Below are 7 crystals with the cubic perovskite structure that contain oxygen. Their band gaps were calculated with BLYP. The program was SIESTA. The atomic positions and cells had already been relaxed with r2SCAN. The column with the mean atomic mass needs no calculation. The formula determines it.

| crystal | band gap (eV) | mean atomic mass (u) |
|---|---|---|
| HfPbO3 | 2.502 | 86.7 |
| SnPbO3 | 1.119 | 74.8 |
| NbPbO3 | 0.000 | 69.6 |
| PbZrO3 | 2.417 | 69.3 |
| PbTiO3 | 1.714 | 60.6 |
| LaTiO3 | 0.000 | 47.0 |
| LaAlO3 | 3.685 | 42.8 |

There is no clear link between the band gap and the mean atomic mass in this set.